Table of density of states near the Fermi level, lattice parameter a and density for crystals of the Cu3Au type

The table below lists the density of states near the Fermi level, lattice parameter a and density of 8 crystals of the Cu3Au type, calculated with PBEsol in Quantum ESPRESSO. The mean atomic mass follows from the formula, so it is not a calculated result.

| crystal | DOS within 0.2 eV of the Fermi level (states/eV per atom) | a (Å) | density (g/cm³) | mean atomic mass (u) |
|---|---|---|---|---|
| Li3La | 1.6 | 4.723 | 2.5 | 39.93 |
| Cu3As | 0.3 | 3.685 | 8.8 | 66.39 |
| Nb3Si | 1.0 | 4.025 | 7.8 | 76.70 |
| ZnAg3 | 0.3 | 3.998 | 10.1 | 97.25 |
| Nb3Sn | 1.0 | 4.173 | 9.1 | 99.36 |
| Ag3As | 0.3 | 4.083 | 9.7 | 99.63 |
| Ta3Sn | 1.0 | 4.177 | 15.1 | 165.39 |
| Au3As | 0.3 | 4.114 | 15.9 | 166.46 |

In general, the density of states near the Fermi level tends to be higher where the lattice parameter a is larger, though not in every case. For Au3As (lattice parameter a 4.114 Å, density of states near the Fermi level 0.3 states/eV per atom) and Nb3Si (lattice parameter a 4.025 Å, density of states near the Fermi level 1.0 states/eV per atom), the tendency fails: the larger lattice parameter a belongs to Au3As, yet its density of states near the Fermi level is lower. The series Cu3As 3.685 Å, Ag3As 4.083 Å, Au3As 4.114 Å replaces one element by the next heavier one in its group, and the lattice parameter a increases each time.